Calculations with PBE in SIESTA give the mean nearest-neighbour distance and band gap listed below for 12 films with (11-20) faces that contain sulfur.

```
crystal           crystal structure                    film  mean nearest-neighbour distance (Å)  band gap (eV)
NiS(11-20)                NiAs type                   5.1 Å                                 2.25           0.00
Pb2SeS(11-20)                  R-3m                   6.5 Å                                 2.98           0.00
Al4P2TeS2(11-20)                  –  8 Å, Te at the surface                                 2.44           0.00
LiNiSO(11-20)                   R3m                   4.6 Å                                 1.97           0.00
V2SeS(11-20)                      –   7 Å, S at the surface                                 2.43           0.00
KCrS2(11-20)                   R-3m                   7.2 Å                                 2.54           0.17
MgZnHgS3(11-20)                P3m1                   6.0 Å                                 2.40           2.15
ZnCdSeS(11-20)                 P3m1                   6.2 Å                                 2.41           2.26
LiCuS(11-20)               P6_3/mmc                   7.8 Å                                 2.32           2.31
Zn2SeS(11-20)                  P3m1                   7.9 Å                                 2.37           2.50
CdS(11-20)                 wurtzite                   4.1 Å                                 2.49           2.57
MgZn4S5(11-20)                  R3m                   3.9 Å                                 2.30           3.45
```

Knowing the band gap of a crystal in this table gives no clear indication of its mean nearest-neighbour distance. Among these crystals, the mean nearest-neighbour distance of Pb2SeS(11-20) is the largest, at 2.98 Å. That of LiNiSO(11-20) is the smallest, at 1.97 Å.